For this part of the report we calculated the maximum zone-centre phonon frequency without LO shift and mean nearest-neighbour distance of 17 crystals of space group Imm2 using SevenNet-l3i5 in SevenNet 0.13.0, and the results are collected in the table.

```
crystal      max. phonon at Γ, no LO shift (cm⁻¹)  mean nearest-neighbour distance (Å)
YScAl2O6                                    724.9                                 1.96
YScAlN3                                     626.9                                 2.16
ZrHfNb2VN5                                  577.0                                 2.16
BaSrHf2O6                                   789.5                                 2.21
YScInN3                                     525.3                                 2.31
Al2Ga2InP5                                  397.2                                 2.39
AlGaInP3                                    392.2                                 2.42
Zn5TeSe2S2                                  285.2                                 2.43
FeCoNi                                      251.9                                 2.46
Ga4InAs5                                    232.7                                 2.51
Mg3Se2S                                     318.9                                 2.51
Ga3Bi2P                                     307.6                                 2.53
Zn3CdHgSe5                                  203.5                                 2.54
NiRu5Si3Ge3                                 286.1                                 2.55
GaIn2As3                                    221.5                                 2.56
Ga2In3As5                                   224.6                                 2.56
AlGa2In2Sb5                                 268.4                                 2.73
```

- The largest mean nearest-neighbour distance we found belongs to AlGa2In2Sb5, at 2.73 Å. The smallest belongs to YScAl2O6, at 1.96 Å.
- Most of the time, the crystals whose mean nearest-neighbour distance is larger are the ones whose maximum zone-centre phonon frequency without LO shift is lower.
- AlGa2In2Sb5 and Zn3CdHgSe5 depart from this pattern. The mean nearest-neighbour distance is larger for AlGa2In2Sb5 (2.73 Å) than for Zn3CdHgSe5 (2.54 Å), yet the maximum zone-centre phonon frequency without LO shift of AlGa2In2Sb5, at 268.4 cm⁻¹, is higher than the 203.5 cm⁻¹ found for Zn3CdHgSe5.
- The same thing happens with NiRu5Si3Ge3 and Ga4InAs5. Even though NiRu5Si3Ge3 has the larger mean nearest-neighbour distance, at 2.55 Å versus 2.51 Å, its maximum zone-centre phonon frequency without LO shift is higher: 286.1 cm⁻¹ for NiRu5Si3Ge3 and 232.7 cm⁻¹ for Ga4InAs5.